The table lists 10 films with (11-20) faces with their mean nearest-neighbour distance and surface energy, all calculated with MEAM in LAMMPS.

| crystal | crystal structure | film | mean nearest-neighbour distance (Å) | surface energy (J/m²) |
|---|---|---|---|---|
| Ni2Pd(11-20) | CdI2 type | 3.9 Å | 2.4529 | 1.7 |
| FePd(11-20) | R-3m | 4.0 Å | 2.5312 | 2.0 |
| CoCu3(11-20) | R-3m | 7.5 Å | 2.4575 | 1.5 |
| Fe5Ni(11-20) | R-3m | 5.8 Å | 2.3247 | 1.5 |
| TiAl(11-20) | WC type | 5.7 Å | 2.7442 | 1.8 |
| NiPt(11-20) | R-3m | 5.3 Å | 2.4954 | 2.1 |
| Ti(11-20) | hcp | 4.4 Å | 2.7703 | 2.5 |
| CoPt(11-20) | WC type | 8.0 Å | 2.5694 | 2.3 |
| CoCu(11-20) | WC type | 7.4 Å | 2.4293 | 1.7 |
| CoPd(11-20) | WC type | 7.9 Å | 2.5649 | 2.1 |

No crystal here has a mean nearest-neighbour distance above that of Ti(11-20), which is 2.7703 Å, and none has one below that of Fe5Ni(11-20), which is 2.3247 Å. Sorting by surface energy roughly sorts by mean nearest-neighbour distance as well, in the same direction. Compare NiPt(11-20) and TiAl(11-20): the surface energy is 2.1 J/m² for NiPt(11-20) and 1.8 J/m² for TiAl(11-20), while the mean nearest-neighbour distance is 2.4954 Å and 2.7442 Å. So here the higher surface energy goes with the smaller mean nearest-neighbour distance.